**Calculated electron affinity, minimum direct gap and ionisation energy for films that contain sulfur**

For 16 films that contain sulfur, the electron affinity, minimum direct gap and ionisation energy were computed at the WC level in GPAW 26.7.0 and are listed here. We did not relax the structures again. They had been relaxed earlier with PBEsol.

| crystal | crystal structure | film | electron affinity (eV) | minimum direct gap (eV) | ionisation energy (eV) |
|---|---|---|---|---|---|
| Li2S(110) | antifluorite | 12.0 Å | 1.88 | 3.5 | 5.358 |
| MgS(001) | rock salt | 7.8 Å | 2.76 | 3.2 | 5.569 |
| Y6Sc3Al3S4O14(11-20) | – | 8 Å, S at the surface | 4.10 | 3.1 | 7.185 |
| Ca6Pb4S5F10(11-20) | – | 10 Å, Pb at the surface | 2.74 | 2.3 | 4.987 |
| Zn2Cd2TeS3(11-20) | – | 8 Å, Te at the surface | 3.68 | 2.1 | 5.829 |
| Zn2TeS(11-20) | R3m | 8.1 Å | 3.58 | 1.9 | 5.489 |
| CdS(110) | zinc blende | 10.3 Å | 4.44 | 1.6 | 6.009 |
| Mg3HgTe2S2(11-20) | P3m1 | 10.8 Å | 3.76 | 1.5 | 5.271 |
| BaCaS2(11-20) | R-3m | 6.3 Å | 2.26 | 1.4 | 3.670 |
| Pb2SeS(110) | P4/mmm | 6.0 Å | 3.08 | 1.3 | 4.382 |
| GaInS2(100) | Pmn2_1 | 9.4 Å | 4.38 | 1.3 | 5.659 |
| Cd3Se2S(010) | Imm2 | 19.1 Å | 4.75 | 1.0 | 5.739 |
| B2CS(11-20) | R3m | 8.7 Å | 4.20 | 0.9 | 4.749 |
| InTlS2(11-20) | R-3m | 7.7 Å | 4.52 | 0.9 | 5.442 |
| Ge3TeSeS(11-20) | P3m1 | 7.9 Å | 3.96 | 0.9 | 4.724 |
| Hg2SeS(11-20) | P3m1 | 8.5 Å | 4.69 | 0.9 | 5.572 |

We split the table into the 4 crystals that contain selenium and the rest. Their mean minimum direct gaps were 1.0 eV and 2.0 eV. In most cases, the crystals with the larger electron affinity showed the smaller minimum direct gap. An exception to this was found in Y6Sc3Al3S4O14(11-20) compared with BaCaS2(11-20): 4.10 eV against 2.26 eV for the electron affinity, which is larger for Y6Sc3Al3S4O14(11-20), but 3.1 eV against 1.4 eV for the minimum direct gap, which is larger for Y6Sc3Al3S4O14(11-20). Another case that did not fit was CdS(110) compared with Ge3TeSeS(11-20). With 4.44 eV, CdS(110) had the larger electron affinity of the two (Ge3TeSeS(11-20): 3.96 eV). Its minimum direct gap, however, was larger, with 1.6 eV for CdS(110) and 0.9 eV for Ge3TeSeS(11-20).